Maximum atomic spin moment and density of states near the Fermi level across single layers

Each of the 16 single layers below appears with its maximum atomic spin moment and density of states near the Fermi level. The values come from calculations with PBEsol in FLEUR.

<table>
<tr><th>crystal</th><th>max. spin moment of an atom (μB)</th><th>DOS within 0.2 eV of the Fermi level (states/eV per atom)</th></tr>
<tr><td>FeCl2</td><td>3.5</td><td>0.707</td></tr>
<tr><td>FeICl</td><td>3.4</td><td>0.875</td></tr>
<tr><td>CrS2</td><td>2.1</td><td>0.937</td></tr>
<tr><td>Fe2AsCl</td><td>2.3</td><td>0.454</td></tr>
<tr><td>VWSe4</td><td>0.0</td><td>0.601</td></tr>
<tr><td>NiTe</td><td>0.0</td><td>1.069</td></tr>
<tr><td>Fe2PCl</td><td>2.1</td><td>0.755</td></tr>
<tr><td>CoICl</td><td>2.2</td><td>1.793</td></tr>
<tr><td>Fe2BiCl</td><td>2.5</td><td>0.461</td></tr>
<tr><td>Fe2SbCl</td><td>2.4</td><td>0.392</td></tr>
<tr><td>TiVTe4</td><td>1.1</td><td>0.611</td></tr>
<tr><td>CoPd5Cl2</td><td>2.3</td><td>1.174</td></tr>
<tr><td>ZrVS4</td><td>0.8</td><td>0.538</td></tr>
<tr><td>NiO</td><td>0.8</td><td>0.739</td></tr>
<tr><td>FeRhO4</td><td>1.9</td><td>0.844</td></tr>
<tr><td>CrSe2</td><td>2.3</td><td>0.847</td></tr>
</table>

The maximum atomic spin moment and the density of states near the Fermi level show no clear relation in this table.